Computed values of density and volume per atom for crystals that contain oxygen

The following table gives 11 crystals that contain oxygen together with their density and volume per atom, as obtained from RPBE calculations run in GPAW 26.7.0. The column with the mean atomic mass follows from the formula alone, not from the calculations. Volumes calculated with RPBE tend to be slightly larger than measured ones. As a result, the densities come out slightly too low.

| crystal | density (g/cm³) | mean atomic mass (u) | volume per atom (Å³) |
|---|---|---|---|
| SiO2 (I-42d) | 2.09 | 20.03 | 15.9 |
| SiO2 (P6_422) | 2.30 | 20.03 | 14.5 |
| Cu2O (Pn-3m) | 5.65 | 47.70 | 14.0 |
| FeO (rock salt) | 5.75 | 35.92 | 10.4 |
| NiO (rock salt) | 6.23 | 37.35 | 10.0 |
| CoO (rock salt) | 6.25 | 37.47 | 9.9 |
| SnO2 (rutile) | 6.52 | 50.24 | 12.8 |
| CuO (NiAs type) | 6.54 | 39.77 | 10.1 |
| Ag2O (Pn-3m) | 6.55 | 77.25 | 19.6 |
| RhO2 (fluorite) | 7.29 | 44.97 | 10.2 |
| CdO (rock salt) | 7.63 | 64.20 | 14.0 |

The density follows the mean atomic mass fairly well here. In most pairs of crystals, the one with the higher mean atomic mass also has the higher density. Look at Cu2O and CoO to see that the rule is not strict: Cu2O has a higher mean atomic mass (47.70 u against 37.47 u), but a lower density (5.65 g/cm³ against 6.25 g/cm³). Although the atoms of Cu2O are heavier than those of CoO, Cu2O is the less dense crystal. This is because each atom occupies more space, 14.0 Å³ compared with 9.9 Å³. Density depends only on mass and volume per atom, so the larger volume more than makes up for the heavier atoms. We see a further exception when SnO2 is compared with RhO2. Here SnO2 has the higher mean atomic mass, 50.24 u against 44.97 u for RhO2. Its density, however, is lower: 6.52 g/cm³ for SnO2 and 7.29 g/cm³ for RhO2. SnO2 has the heavier atoms, yet it is less dense than RhO2. The reason lies in the volume: an atom in SnO2 takes up 12.8 Å³, one in RhO2 only 10.2 Å³. Since density is mean atomic mass over volume per atom, this difference in volume decides the comparison. The density ranges from 2.09 g/cm³ for SiO2 (I-42d) up to 7.63 g/cm³ for CdO.